**Crystals that contain hafnium: calculated minimum direct gap and mean nearest-neighbour distance**

The table lists the minimum direct gap and mean nearest-neighbour distance of 19 crystals that contain hafnium, calculated with PBEsol in CP2K.

| crystal | structure | minimum direct gap (eV) | mean nearest-neighbour distance (Å) |
|---|---|---|---|
| Mg2HfTiO6 | R3 | 3.85 | 1.967 |
| HfSnS4 | Pc | 0.60 | 2.559 |
| HfTiSe2S2 | C2 | 1.59 | 2.329 |
| SrHfO3 | cubic perovskite | 4.10 | 2.213 |
| HfTiO4 | I4_1/amd | 3.58 | 1.846 |
| HfZn2SiO6 | R3 | 3.34 | 1.866 |
| ZrHf2Pb3O9 | Cmmm | 2.32 | 2.207 |
| Hf2SiSnO8 | Immm | 1.85 | 1.917 |
| HfCoBi | half-Heusler | 1.58 | 2.669 |
| ZrHfO4 | P-4m2 | 4.35 | 2.063 |
| Zr3HfO8 | I-42m | 4.12 | 2.068 |
| Zr2HfTiO8 | C2/m | 2.44 | 2.015 |
| ZrHfO4 | Pban | 4.31 | 2.049 |
| Hf3SnO8 | I-42m | 3.71 | 2.037 |
| BaHfAl2O6 | R32 | 3.25 | 2.002 |
| ZrHf2SnO8 | I-42m | 3.72 | 2.037 |
| RbScHf2O6 | P4/mmm | 1.91 | 2.108 |
| Hf3TiO8 | Immm | 2.56 | 2.007 |
| HfO2 | P4_2/nmc | 4.83 | 2.047 |

Across the table, knowing the minimum direct gap of a crystal says little about its mean nearest-neighbour distance. The mean nearest-neighbour distance ranges from 1.846 Å for HfTiO4 to 2.669 Å for HfCoBi.